For 16 point defects in crystals that contain lead I calculated the distance to the site's neighbours and substitution energy with PBEsol, using the unnamed code. The results are in the table below.

| crystal | crystal structure | defect | mean distance to neighbours (Å) | substitution energy (eV) |
|---|---|---|---|---|
| MoPb2 | P6_222 | P-doped, cell of 27 atoms | 3.2226 | −1.0 |
| Pt2PbO4 | P-1 | Sn-doped, cell of 28 atoms | 2.0767 | −0.9 |
| Pb3O4 | Pbam | As-doped, cell of 28 atoms | 1.8886 | −0.6 |
| MoPbO4 | I4_1/a | W-doped, cell of 24 atoms | 1.7905 | −0.6 |
| SnPb4Se5 | R-3m | Li-doped, cell of 30 atoms | 2.9129 | −0.6 |
| In4Sn3Pb | I-42m | Bi-doped, cell of 32 atoms | 3.1296 | −0.2 |
| PbO2 | Pa-3 | In-doped, cell of 24 atoms | 2.1878 | −0.2 |
| Si11Pb | P3m1 | As-doped, cell of 48 atoms | 2.4476 | 0.4 |
| Pb5TeSeS3 | R3m | In-doped, cell of 40 atoms | 2.7451 | 0.6 |
| Sn3PbTe4 | Cmmm | Bi-doped, cell of 32 atoms | 3.1412 | 0.7 |
| Sn2PbSe2S | P3m1 | Bi-doped, cell of 24 atoms | 2.9265 | 0.9 |
| ScTaPb2O6 | Pmm2 | Bi-doped, cell of 40 atoms | 2.4975 | 1.4 |
| Pb2TeSe | P-1 | As-doped, cell of 32 atoms | 2.9889 | 1.5 |
| PbSbS2Br | C2/m | P-doped, cell of 30 atoms | 2.7285 | 1.7 |
| Mg3Pb4Se4S3 | R3m | Sb-doped, cell of 42 atoms | 2.9707 | 2.2 |
| PbTiO3 | P4mm | Te-doped, cell of 40 atoms | 2.4934 | 3.4 |

Distance to the site's neighbours does not follow substitution energy in any obvious way in these data. The highest substitution energy in the table belongs to Te-doped PbTiO3 (3.4 eV), the lowest to P-doped MoPb2 (−1.0 eV).

For the defects, I used the neutral state and the pure elements as the source and sink of atoms.